The table below collects the work function and maximum atomic spin moment of 9 films with (100) faces, all of which were calculated with RPBE in SIESTA 5.4.2. The calculations start from crystal structures that had already been relaxed with PBEsol.

```
crystal         crystal structure    film  work function (eV)  max. spin moment of an atom (μB)
NbVO4(100)                  I-4m2   3.9 Å                 4.4                               1.5
VO2(100)                 P4_2/mnm   6.8 Å                 5.5                               1.5
Mn2Sb(100)                 P4/nmm   7.7 Å                 3.9                               3.6
Sr2NbRuO6(100)               I4/m  11.1 Å                 3.5                               0.9
Ni4Pt(100)                   C2/m  10.8 Å                 4.4                               0.8
Mn2FeSn(100)                 Ama2   6.3 Å                 4.0                               3.6
CoNiRu(100)                P2_1/m   8.7 Å                 4.3                               1.5
TiNbO4(100)                 I-4m2   5.9 Å                 3.4                               0.2
Mn2Fe2Co(100)                C2/m  11.5 Å                 3.5                               3.3
```

The mean maximum atomic spin moment is 3.5 μB among the 3 crystals that contain manganese and 1.1 μB among those that do not. For the crystals considered here, knowing the maximum atomic spin moment says little about the work function, as no consistent relation between them can be seen.